Calculated net spin moment per atom, degree of spin polarisation near the Fermi level and density of states near the Fermi level of crystals of four elements

Calculations with PBEsol in SIESTA gave net spin moment per atom, degree of spin polarisation near the Fermi level and density of states near the Fermi level for 10 crystals of four elements. The results are listed below. The crystal structures were relaxed beforehand with LDA, a different method.

```
crystal     structure  net moment per atom (μB)  degree of spin polarisation (%)  DOS within 0.2 eV of the Fermi level (states/eV per atom)
Ba2FeCoO6       Fm-3m                     0.611                            58.70                                                       0.46
Sr2FeCoO6       Fm-3m                     0.564                            62.64                                                       0.41
Ca2FeCoO6       Fm-3m                     0.536                            60.34                                                       0.37
FeCoPb2O6       Fm-3m                     0.512                             9.80                                                       0.58
TiMnIn2O6       P-6m2                     0.359                            12.41                                                       0.33
TiCrIn2O6       P-6m2                     0.323                            31.90                                                       0.24
YFe2CoH6         Amm2                     0.312                            43.38                                                       0.62
SrCaVO4          I4mm                     0.117                            81.64                                                       0.30
MnNi3B2C2       P-6m2                     0.116                            20.88                                                       0.57
MnCoNi3Pd3      P-4m2                     0.027                            65.29                                                       1.40
```

The density of states near the Fermi level is highest for MnCoNi3Pd3 (1.40 states/eV per atom) and lowest for TiCrIn2O6 (0.24 states/eV per atom). Here the density of states near the Fermi level says little about the net spin moment per atom. No clear trend is seen. FeCoPb2O6 and MnNi3B2C2 almost match in density of states near the Fermi level (0.58 states/eV per atom, 0.57 states/eV per atom). In net spin moment per atom they differ clearly (0.512 μB, 0.116 μB).